Calculated values of elastic constant C13, transverse speed of sound, elastic constant C11 and minimum optical phonon frequency for a set of crystals of three elements

Here you will find 11 crystals of three elements together with their elastic constant C13, transverse speed of sound, elastic constant C11 and minimum optical phonon frequency. Every value comes from a PBEsol calculation run in the unnamed code.

```
crystal    structure  C13 (GPa)  transverse speed of sound (km/s)  C11 (GPa)  min. optical phonon at Γ (cm⁻¹)
CaPbO3           R-3         71                             2.595     200.52                              100
In5Sb2P3       I-4m2         43                             2.208      95.26                               34
La2CdCu       P4/mmm         47                             1.530      66.06                               74
Co4SiGe3          R3        124                             3.325     330.22                              155
Mn2ZnNi       P4/mmm        133                             2.826     284.43                               58
V2W3N5         P-6m2        210                             4.312     705.15                               79
LiNiO2          R-3m         70                             2.740     228.94                             −226
TlCuTe2        I-42d         38                             1.550      59.44                               37
Al2Ni3Cu3      P-4m2        154                             3.220     248.06                              153
La2CuPd       P4/mmm         55                             1.344      88.62                               49
TaW2N3           R32        245                             3.581     677.25                              145
```

Looking at elastic constant C13 and minimum optical phonon frequency side by side, most crystals with a higher elastic constant C13 also show a higher minimum optical phonon frequency. An example that goes the other way: the elastic constant C13 of V2W3N5 (210 GPa) is higher than that of Co4SiGe3 (124 GPa), and still V2W3N5 has a lower minimum optical phonon frequency, 79 cm⁻¹ compared with 155 cm⁻¹. The highest minimum optical phonon frequency in this set belongs to Co4SiGe3 (155 cm⁻¹). The lowest belongs to LiNiO2 (−226 cm⁻¹). CaPbO3 and LiNiO2 have nearly the same elastic constant C13 (71 GPa and 70 GPa), but their minimum optical phonon frequencies clearly differ: 100 cm⁻¹ against −226 cm⁻¹.

The phonon frequencies are listed below. Any negative number here marks an imaginary frequency, which shows that the structure is unstable in this form.